This table reports calculated volume per atom and density for 10 crystals of the Cu3Au type. The calculations used PBE in VASP. Mean atomic masses were determined from the formulas and are not computed results.

| crystal | volume per atom (Å³) | density (g/cm³) | mean atomic mass (u) |
|---|---|---|---|
| Be3Cd | 11.59 | 4.995 | 35 |
| ZnS3 | 16.92 | 3.964 | 40 |
| Si3Br | 18.84 | 3.617 | 41 |
| SnCl3 | 23.54 | 3.969 | 56 |
| MgAs3 | 19.50 | 5.302 | 62 |
| BiP3 | 19.40 | 6.460 | 75 |
| GdMn3 | 17.62 | 7.588 | 81 |
| Sn3Cl | 27.38 | 5.937 | 98 |
| BiAs3 | 22.47 | 8.013 | 108 |
| PbSe3 | 24.25 | 7.603 | 111 |

The density of BiAs3, 8.013 g/cm³, is the highest density in the set. At the other end lies Si3Br, with 3.617 g/cm³. In most cases, the density is higher where the mean atomic mass is higher. Si3Br and Be3Cd run counter to this trend. The mean atomic mass is 41 u for Si3Br and 35 u for Be3Cd, whereas the density is 3.617 g/cm³ and 4.995 g/cm³, so that the density of Si3Br is lower despite its higher mean atomic mass. Si3Br has heavier atoms than Be3Cd and is nonetheless less dense. The explanation is its larger volume per atom, 18.84 Å³ against 11.59 Å³, since density is the mean atomic mass over the volume per atom.